### Calculated minimum direct gaps for crystals of space group Cmmm

We calculate the minimum direct gaps of 11 crystals of space group Cmmm with HSE06@PBE in GPAW and collect the values in the table below. We take the crystal structures from an earlier relaxation with LDA. We obtain the mean atomic mass from the formula, not from the calculations.

| crystal | minimum direct gap (eV) | mean atomic mass (u) |
|---|---|---|
| ZnHgF4 | 3.53 | 56.99 |
| Mg6ZnCdSe8 | 1.12 | 59.71 |
| ZrSi3O8 | 5.14 | 25.29 |
| ZrGeO4 | 3.33 | 37.98 |
| Mg7ZnO8 | 6.23 | 22.72 |
| Mg6ZnCdO8 | 3.84 | 28.23 |
| ZrSiO4 | 3.43 | 30.55 |
| HfGeO4 | 3.56 | 52.52 |
| MgZnF4 | 7.79 | 27.61 |
| ZnCdF4 | 5.37 | 42.30 |
| SnSiO4 | 4.32 | 35.13 |

Crystals with a higher mean atomic mass mostly have a smaller minimum direct gap. Compare ZnCdF4 with Mg6ZnCdO8: ZnCdF4 has the higher mean atomic mass (42.30 u versus 28.23 u) but the larger minimum direct gap (5.37 eV versus 3.84 eV).

MgZnF4 has the largest minimum direct gap in the table, 7.79 eV, and Mg6ZnCdSe8 the smallest, 1.12 eV. Averaged over the 3 crystals that contain fluorine, the minimum direct gap is 5.56 eV. The remaining crystals average 3.87 eV.